# Films that contain germanium: work function and density of states near the Fermi level

Calculated here with SCAN in GPAW: work function and density of states near the Fermi level of 16 films that contain germanium, one row per crystal. Structures were relaxed beforehand with PBEsol.

\begin{tabular}{lrrrr}
\hline
crystal & crystal structure & film & work function (eV) & DOS within 0.2 eV of the Fermi level (states/eV per atom) \\
\hline
BeGeAs2(11-20) & R3m & 5.7 Å & 5.49 & 0.25 \\
Pt2Ge(10-10) & P-62m & 17.6 Å & 5.19 & 0.25 \\
Ta3Pt2Si2Ge2(001) & – & 13 Å, Pt at the surface & 4.99 & 0.56 \\
NbWGe4(110) & C2/m & 12.4 Å & 4.91 & 0.45 \\
PdPtSiGe(100) & Pmn2\_1 & 5.4 Å & 4.79 & 0.46 \\
PtGe(001) & Pnma & 12.2 Å & 4.79 & 0.31 \\
Si3Ge4C(010) & Cm & 7.5 Å & 4.64 & 0.11 \\
WMoSi2Ge2(100) & – & 8 Å, Ge at the surface & 4.61 & 0.42 \\
Si2GeC(11-20) & P3m1 & 10.3 Å & 4.48 & 0.15 \\
Ta2NbGe6(001) & C222 & 20.3 Å & 4.43 & 0.55 \\
TaMoSi2Ge2(100) & – & 8 Å, Ge at the surface & 4.34 & 0.56 \\
Ge3Sn4(001) & C2/m & 12.1 Å & 4.33 & 0.41 \\
Ti2PdSi2Ge(001) & – & 9 Å, Pd at the surface & 4.29 & 0.60 \\
Ta3Si4Ge2(001) & – & 13 Å, Si at the surface & 4.28 & 0.57 \\
TiSiGe(001) & – & 9 Å, Ge at the surface & 3.90 & 0.75 \\
Ti2SiGe(100) & C2/m & 8.7 Å & 3.75 & 0.65 \\
\hline
\end{tabular}

The highest density of states near the Fermi level in the table belongs to TiSiGe(001) (0.75 states/eV per atom), the lowest density of states near the Fermi level to Si3Ge4C(010) (0.11 states/eV per atom). Crystals with a larger work function tend to have a lower density of states near the Fermi level, though not in every case. An exception is Ta3Pt2Si2Ge2(001) against Si2GeC(11-20). Its work function is larger (4.99 eV against 4.48 eV), yet its density of states near the Fermi level is higher (0.56 states/eV per atom against 0.15 states/eV per atom). A pair worth recording: Si3Ge4C(010) and WMoSi2Ge2(100), nearly matched in work function (4.64 eV, 4.61 eV) but clearly apart in density of states near the Fermi level (0.11 states/eV per atom, 0.42 states/eV per atom).